Crystals that contain rubidium compared by minimum optical phonon frequency, volume per atom and elastic constant C12

For 16 crystals that contain rubidium, the minimum optical phonon frequency, volume per atom and elastic constant C12 were calculated with MACE-MPA-0 using MACE, and the results are collected below.

| crystal | min. optical phonon at Γ (cm⁻¹) | volume per atom (Å³) | C12 (GPa) |
|---|---|---|---|
| Rb4HfSe4 (P-43m) | 34.46 | 37.518 | 8.2 |
| RbKNb2O6 (R3m) | 133.39 | 14.069 | 61.6 |
| RbMnCuN2 (P-4m2) | 44.38 | 16.589 | 20.5 |
| RbLiTi4O8 (F-43m) | 112.18 | 12.483 | 124.0 |
| RbYHf2O6 (P4/mmm) | −156.37 | 13.857 | 86.1 |
| RbAlCuN2 (P-4m2) | 59.57 | 16.938 | 29.9 |
| RbLaHf2O6 (P4/mmm) | −75.51 | 14.168 | 88.7 |
| RbScCdN2 (P-4m2) | 39.72 | 22.002 | 66.9 |
| RbLaSi2O6 (P4/mmm) | 139.89 | 10.526 | 155.7 |
| RbScFeN2 (P-4m2) | 39.23 | 19.694 | 49.3 |
| RbCaInP2 (P-4m2) | 30.79 | 34.339 | 18.2 |
| RbFe2Bi2 (I4/mmm) | 38.80 | 25.582 | 42.0 |
| Rb3LiO2 (Pn-3m) | −221.34 | 23.971 | 4.8 |
| RbLaPb2O6 (P4/mmm) | −71.54 | 15.743 | 59.1 |
| Rb2AgI3 (P-3m1) | 15.54 | 42.404 | 21.2 |
| RbAgIBr (R3m) | 19.03 | 35.820 | 63.3 |

A larger volume per atom tends to come with a lower elastic constant C12 in this table. RbAgIBr does not fit this tendency. Its volume per atom is larger than that of RbMnCuN2 (35.820 Å³ against 16.589 Å³), yet its elastic constant C12 is higher (63.3 GPa against 20.5 GPa). The highest elastic constant C12 belongs to RbLaSi2O6, and the lowest to Rb3LiO2.

Keep in mind that the table lists imaginary frequencies as negative values, and that a structure with an imaginary frequency is not stable in this form.